**Point defects in crystals that contain calcium: gap between filled and empty levels, maximum shift of a host atom and outward shift of the neighbours**

This section treats 8 point defects in crystals that contain calcium. The table gives their gap between filled and empty levels, maximum shift of a host atom and outward shift of the neighbours, each computed with PBE in VASP.

```
crystal,crystal structure,defect,gap between filled and empty levels (eV),max. shift of a host atom (Å),mean outward shift of neighbours (Å)
CaS,R-3m,"S vacancy, +1.2% biaxial strain in the (111) plane, cell of 31 atoms",0.31,0.0,-0.002
CaF2,fluorite,"F vacancy, cell of 23 atoms",0.60,0.0,0.015
Sr2CaO3,P-3m1,"O vacancy (next to 6 Sr), −2.4% biaxial strain in the (0001) plane, cell of 23 atoms",0.24,0.0,0.040
CaAgAs,P-62m,"Ca vacancy, cell of 26 atoms",0.00,0.1,-0.037
Ca3PbF8,Pm-3m,"Pb-on-Ca antisite, cell of 24 atoms",4.64,0.1,0.108
CaMg2As2,P-3m1,"Ca-on-Mg antisite, cell of 30 atoms",1.29,0.1,0.114
CaSi2,P4_332,"Si vacancy, cell of 23 atoms",0.00,0.4,-0.207
CaH2,Pnma,"Ca vacancy, cell of 23 atoms",2.46,2.8,0.429
```

On the whole, the outward shift of the neighbours grows with the gap between filled and empty levels, although the trend admits exceptions. The S vacancy in CaS and the O vacancy in Sr2CaO3 depart from the trend. With a gap between filled and empty levels of 0.31 eV, the S vacancy in CaS exceeds the O vacancy in Sr2CaO3 (0.24 eV), yet the outward shift of the neighbours of the S vacancy in CaS, −0.002 Å, is smaller than that of the O vacancy in Sr2CaO3, 0.040 Å.